The table below lists the maximum atomic spin moment and distance to the site's neighbours of 13 point defects in crystals that contain germanium, calculated with PBEsol in VASP.

| crystal | crystal structure | defect | max. spin moment of an atom (μB) | mean distance to neighbours (Å) |
|---|---|---|---|---|
| Si4GeSnN8 | P1 | B-doped, cell of 28 atoms | 0.10 | 1.66 |
| SiGe3O8 | C2 | Al-doped, cell of 24 atoms | 0.17 | 1.75 |
| TiGeO3 | – | Al-doped, sheet, cell of 30 atoms | 0.14 | 1.81 |
| Si5GeN8 | I-4 | C-doped, cell of 28 atoms | 0.35 | 1.84 |
| Ge3N4 | I-43d | Ga-doped, cell of 28 atoms | 0.07 | 1.91 |
| Ge2SnN4 | R3m | Al-doped, cell of 28 atoms | 0.07 | 1.97 |
| LiTaGeO5 | C2/c | Co-doped, cell of 32 atoms | 1.98 | 2.02 |
| Zr3GeO8 | I-42m | Sc-doped, cell of 24 atoms | 0.09 | 2.06 |
| Hf5GeN8 | Pm | 12.5% C | 0.36 | 2.10 |
| ZnGeN2 | R3m | Au-doped, cell of 28 atoms | 0.23 | 2.17 |
| NiGe | Pnma | 25% Fe | 0.85 | 2.54 |
| Gd2Zn6Ge3 | P-62m | 16.7% Li | 6.79 | 2.59 |
| Co3GeSnS2 | R-3m | Li-doped, cell of 28 atoms | 0.00 | 2.74 |

The largest maximum atomic spin moment in the table belongs to Gd2Zn6Ge3 with 16.7% Li, at 6.79 μB. The smallest belongs to Li-doped Co3GeSnS2, at 0.00 μB. For these crystals, knowing the distance to the site's neighbours gives little indication of the maximum atomic spin moment.